# Crystals that contain cadmium: transverse speed of sound, maximum zone-centre phonon frequency without LO shift, Poisson's ratio and longitudinal speed of sound

We ran PBE calculations in GPAW for 16 crystals that contain cadmium. The table shows the resulting transverse speed of sound, maximum zone-centre phonon frequency without LO shift, Poisson's ratio and longitudinal speed of sound.

```
crystal      structure  transverse speed of sound (km/s)  max. phonon at Γ, no LO shift (cm⁻¹)  Poisson's ratio  longitudinal speed of sound (km/s)
CdPb2As2        Cmc2_1                              1.28                                   160             0.34                                 2.6
In2CdTe2Se2         C2                              1.57                                   188             0.26                                 2.8
Cd2HgTe2S         P3m1                              1.52                                   245             0.34                                 3.1
Cd2TeSe          P-4m2                              1.62                                   155             0.34                                 3.3
MgZnCd2Te4          Cm                              1.73                                   243             0.32                                 3.3
SrCdPCl           Pmm2                              1.56                                   286             0.36                                 3.3
ZnCdTe2         Pmc2_1                              1.76                                   170             0.31                                 3.4
Cd2TeS           P-4m2                              1.70                                   219             0.35                                 3.5
CdHgS2            P3m1                              1.66                                   275             0.36                                 3.5
ZnBeCdTe3         P3m1                              1.97                                   455             0.29                                 3.6
CaCdSeS           Pmm2                              1.54                                   273             0.40                                 3.8
Zn2CdSe2S           Cm                              2.19                                   284             0.31                                 4.2
ZnCd2S3           P3m1                              2.15                                   312             0.34                                 4.4
Al2CdSe4        spinel                              2.32                                   356             0.32                                 4.5
CdZnS2            P3m1                              2.28                                   310             0.33                                 4.5
CdZnS2           P-4m2                              2.33                                   293             0.33                                 4.6
```

Of all crystals in the table, CdZnS2 (P-4m2) has the highest longitudinal speed of sound (4.6 km/s). CdPb2As2 has the lowest longitudinal speed of sound (2.6 km/s). As a rule, a higher longitudinal speed of sound comes with a higher transverse speed of sound. There may be exceptions. The trend is not strict. For CaCdSeS the longitudinal speed of sound is 3.8 km/s, for MgZnCd2Te4 it is 3.3 km/s. So CaCdSeS has the higher longitudinal speed of sound. But the transverse speed of sound of CaCdSeS (1.54 km/s) is lower than that of MgZnCd2Te4 (1.73 km/s).